Crystals of two elements: density of states near the Fermi level and Young's modulus

We calculated the density of states near the Fermi level and Young's modulus of 16 crystals of two elements. The method was WC, and the program was SIESTA 5.4.2.

| crystal | structure | DOS within 0.2 eV of the Fermi level (states/eV per atom) | Young's modulus (GPa) |
|---|---|---|---|
| TiAg | CsCl type | 0.9 | 94.2 |
| MgPd | P4/mmm | 0.3 | 97.3 |
| Al2Au | antifluorite | 0.3 | 107.3 |
| SiC | rock salt | 0.2 | 493.1 |
| Fe3Au | Cu3Au type | 1.0 | 148.4 |
| BaIn3 | Cu3Au type | 0.6 | 51.6 |
| Al3In | Cmmm | 0.4 | 42.8 |
| TiZn3 | Cu3Au type | 0.8 | 146.3 |
| LiPd | R-3m | 0.3 | 92.1 |
| NbC | rock salt | 0.4 | 522.4 |
| LuMg2 | P6_3/mmc | 0.9 | 34.0 |
| Al2Pt | antifluorite | 0.4 | 107.0 |
| CdTe | rock salt | 0.4 | 67.5 |
| Al2In | CdI2 type | 0.4 | 19.8 |
| Al3Sn | Cmmm | 0.5 | 26.0 |
| CoCu | R-3m | 1.0 | 216.7 |

The Young's modulus is highest for NbC (522.4 GPa) and lowest for Al2In (19.8 GPa). Knowing the density of states near the Fermi level of a crystal here does not tell us much about its Young's modulus.